What follows are calculated ionisation energy, electron affinity and minimum direct gap for 14 films with (010) faces. I did the calculations in CP2K 2026.2 at the PBE level. The atomic positions and cells were taken from a prior PBEsol relaxation.

```json
[
  {"crystal": "KLaC2O6(010)", "crystal structure": "C2/m", "film": "7.6 Å", "ionisation energy (eV)": 6.57, "electron affinity (eV)": 3.05, "minimum direct gap (eV)": 3.548},
  {"crystal": "SiGe4Sn(010)", "crystal structure": "Imm2", "film": "8.2 Å, H-capped", "ionisation energy (eV)": 4.36, "electron affinity (eV)": 3.55, "minimum direct gap (eV)": 0.840},
  {"crystal": "Al3InAs4(010)", "crystal structure": "Cm", "film": "4.1 Å", "ionisation energy (eV)": 5.40, "electron affinity (eV)": 3.57, "minimum direct gap (eV)": 2.069},
  {"crystal": "YNbO4(010)", "crystal structure": "C2/c", "film": "10.9 Å", "ionisation energy (eV)": 7.05, "electron affinity (eV)": 3.59, "minimum direct gap (eV)": 3.482},
  {"crystal": "GaIn3As2P2(010)", "crystal structure": "Cm", "film": "4.2 Å", "ionisation energy (eV)": 5.35, "electron affinity (eV)": 3.66, "minimum direct gap (eV)": 1.903},
  {"crystal": "TiO2(010)", "crystal structure": "P2_1/c", "film": "4.9 Å", "ionisation energy (eV)": 6.66, "electron affinity (eV)": 3.80, "minimum direct gap (eV)": 2.871},
  {"crystal": "GaCuTeSe(010)", "crystal structure": "Cc", "film": "12.3 Å", "ionisation energy (eV)": 4.84, "electron affinity (eV)": 3.95, "minimum direct gap (eV)": 0.883},
  {"crystal": "In3SbAsP(010)", "crystal structure": "Imm2", "film": "8.7 Å", "ionisation energy (eV)": 4.70, "electron affinity (eV)": 3.99, "minimum direct gap (eV)": 0.708},
  {"crystal": "GeSnTe2(010)", "crystal structure": "Cm", "film": "8.6 Å", "ionisation energy (eV)": 4.55, "electron affinity (eV)": 4.04, "minimum direct gap (eV)": 0.604},
  {"crystal": "Al2GaSb3(010)", "crystal structure": "Cm", "film": "19.6 Å", "ionisation energy (eV)": 4.64, "electron affinity (eV)": 4.07, "minimum direct gap (eV)": 0.766},
  {"crystal": "Si6Ge3C(010)", "crystal structure": "Cm", "film": "3.8 Å", "ionisation energy (eV)": 5.03, "electron affinity (eV)": 4.30, "minimum direct gap (eV)": 0.744},
  {"crystal": "Sc5Al5In10P4N16(010)", "crystal structure": "–", "film": "8 Å, P at the surface", "ionisation energy (eV)": 5.62, "electron affinity (eV)": 4.40, "minimum direct gap (eV)": 1.232},
  {"crystal": "Si2Ge2Br(010)", "crystal structure": "–", "film": "13 Å, H-capped, Br at the surface", "ionisation energy (eV)": 5.25, "electron affinity (eV)": 4.91, "minimum direct gap (eV)": 0.517},
  {"crystal": "Au2O3(010)", "crystal structure": "Fdd2", "film": "9.6 Å", "ionisation energy (eV)": 6.55, "electron affinity (eV)": 6.34, "minimum direct gap (eV)": 0.268}
]
```

Where the electron affinity is larger, the minimum direct gap is mostly smaller. TiO2(010) and SiGe4Sn(010) don't fit the trend. Although TiO2(010) has the larger electron affinity (3.80 eV versus 3.55 eV), its minimum direct gap is larger: 2.871 eV against 0.840 eV. I see this again for Sc5Al5In10P4N16(010) against In3SbAsP(010). The values of 4.40 eV and 3.99 eV make Sc5Al5In10P4N16(010) the one with the larger electron affinity, whereas its minimum direct gap, at 1.232 eV, is larger than the value for In3SbAsP(010), 0.708 eV. Of all the crystals here, KLaC2O6(010) has the largest minimum direct gap, 3.548 eV, and Au2O3(010) the smallest minimum direct gap, 0.268 eV. Among the 4 crystals that contain oxygen, the mean minimum direct gap is 2.542 eV, compared with 1.027 eV for the remaining ones.